**Net spin moments per atom of crystals of four elements**

VASP calculations at the r2SCAN+SOC level gave the net spin moments per atom of the 11 crystals of four elements listed here. Crystal structures come from a prior relaxation with r2SCAN. No calculation enters the mean atomic mass, which follows from the formula.

| crystal | net moment per atom (μB) | mean atomic mass (u) |
|---|---|---|
| TiNbV2O8 (P2/m) | 0.2 | 30.9 |
| MnAlSbS (R3m) | 1.2 | 58.9 |
| Sr2LuFeO6 (Fm-3m) | 0.3 | 50.2 |
| TaRuPb2O6 (P4/mmm) | 0.1 | 79.2 |
| ZnCuSn2O6 (R3) | 0.1 | 46.2 |
| LiYbRhSb (F-43m) | 0.0 | 101.2 |
| Sr2TiRuO6 (Fm-3m) | 0.2 | 42.0 |
| Sr2YFeO6 (Fm-3m) | 0.3 | 41.6 |
| Al7Co3Ni2Pt2 (P2/m) | 0.3 | 62.4 |
| MnCoRhGe (F-43m) | 1.3 | 72.4 |
| BaFe2SnO6 (P4/mmm) | 0.8 | 46.4 |

The mean atomic mass does not follow the net spin moment per atom in any clear way here.